**Transverse speed of sound, elastic constant C33, density and band gap of crystals that contain silicon**

Using VASP at the r2SCAN level, we obtained the transverse speed of sound, elastic constant C33, density and band gap of 13 crystals that contain silicon, as listed below.

| crystal | structure | transverse speed of sound (km/s) | C33 (GPa) | density (g/cm³) | band gap (eV) |
|---|---|---|---|---|---|
| Zr2SiGeO8 | I-4m2 | 4.4 | 456.66 | 4.994 | 5.22 |
| SiS2 | I-42d | 3.1 | 55.86 | 2.291 | 3.55 |
| InSiCN | P3m1 | 4.3 | 439.70 | 5.559 | 1.93 |
| SiC | R-3m | 7.6 | 520.04 | 3.043 | 0.70 |
| Si7Ge | I-42m | 5.0 | 164.15 | 2.736 | 0.69 |
| CrSi2 | P6_422 | 5.8 | 457.77 | 5.167 | 0.58 |
| CrSi2 | P6_222 | 5.8 | 457.80 | 5.167 | 0.57 |
| SiSn | wurtzite | 3.1 | 145.48 | 4.484 | 0.45 |
| Ca6SiGeO2 | P4/mmm | 4.3 | 142.42 | 2.964 | 0.21 |
| WSi2 | P6_222 | 4.1 | 446.01 | 9.984 | 0.15 |
| YAgSi | P-62m | 3.1 | 169.95 | 6.228 | 0.00 |
| TiNb2SiC4 | P3m1 | 3.5 | 227.86 | 4.972 | 0.00 |
| TaNbSi2 | P4/mmm | 3.0 | 383.79 | 8.103 | 0.00 |

Among the crystals listed, the highest transverse speed of sound is found for SiC, at 7.6 km/s, while TaNbSi2 has the lowest, at 3.0 km/s. Crystals with a higher elastic constant C33 tend to have a higher transverse speed of sound as well. Exceptions do occur. TaNbSi2 has a higher elastic constant C33 than Ca6SiGeO2 (383.79 GPa against 142.42 GPa), yet its transverse speed of sound is lower (3.0 km/s against 4.3 km/s).